**How crystals of two elements compare in minimum direct gap and volume per atom**

For 9 crystals of two elements, we calculated the minimum direct gap and volume per atom with r2SCAN+SOC, using the unnamed plane-wave code, and gathered the results in the table. Unlike the other properties, the mean atomic mass needs no calculation beyond simple arithmetic, since it comes straight from the formula.

```
crystal          mean atomic mass (u)  minimum direct gap (eV)  volume per atom (Å³)
CdS (wurtzite)                   72.2                      1.6                  25.4
YN (P6_3/mmc)                    51.5                      1.4                  17.1
BiO2 (C2/c)                      80.3                      1.7                  14.3
SrO2 (I4/mmm)                    39.9                      3.5                  13.9
SbO2 (C2/c)                      51.3                      2.9                  12.9
InN (rock salt)                  64.4                      1.2                  12.6
LaF3 (Fm-3m)                     49.0                      5.9                  12.3
TiO2 (Pbca)                      26.6                      2.7                  10.7
TiO2 (P4_2/nmc)                  26.6                      3.0                   9.8
```

There is a clear tendency here for a larger volume per atom to come with a higher mean atomic mass. Compare SrO2 with InN. SrO2 has a larger volume per atom, 13.9 Å³ against 12.6 Å³, and still its mean atomic mass, at 39.9 u, is lower than that of InN, at 64.4 u. Among the 5 crystals that contain oxygen, the mean volume per atom is 12.3 Å³. The remaining crystals average 16.9 Å³.